**Table of density and mean nearest-neighbour distance for crystals that contain oxygen**

The table lists the density and mean nearest-neighbour distance of 9 crystals that contain oxygen, as calculated with rigid-ion Morse in LAMMPS 22 Jul 2025. The mean atomic mass is derived from the chemical formula rather than from the calculations.

| crystal | density (g/cm³) | mean nearest-neighbour distance (Å) | mean atomic mass (u) |
|---|---|---|---|
| Gd2O3 (C2/m) | 8.142 | 2.27 | 72.5 |
| SrSnO3 (R-3) | 5.689 | 2.12 | 50.9 |
| Mg3ZnO4 (Imm2) | 3.764 | 2.01 | 25.3 |
| MgZn3GeO6 (R3m) | 5.304 | 1.94 | 35.4 |
| CaAl2O4 (P2_1/m) | 3.658 | 1.93 | 22.6 |
| Zr2SiGeO8 (P3m1) | 2.272 | 1.79 | 34.3 |
| MgZnSiO4 (I2_12_12_1) | 3.761 | 1.71 | 26.0 |
| SiGeO4 (Ima2) | 2.153 | 1.64 | 27.5 |
| ZrSi3O8 (P-4m2) | 2.058 | 1.64 | 25.3 |

In general, the density is higher where the mean nearest-neighbour distance is larger. Not all crystals follow this pattern. For Mg3ZnO4, the mean nearest-neighbour distance is 2.01 Å and thus larger than the 1.94 Å of MgZn3GeO6, while the density of Mg3ZnO4 (3.764 g/cm³) is lower than that of MgZn3GeO6 (5.304 g/cm³).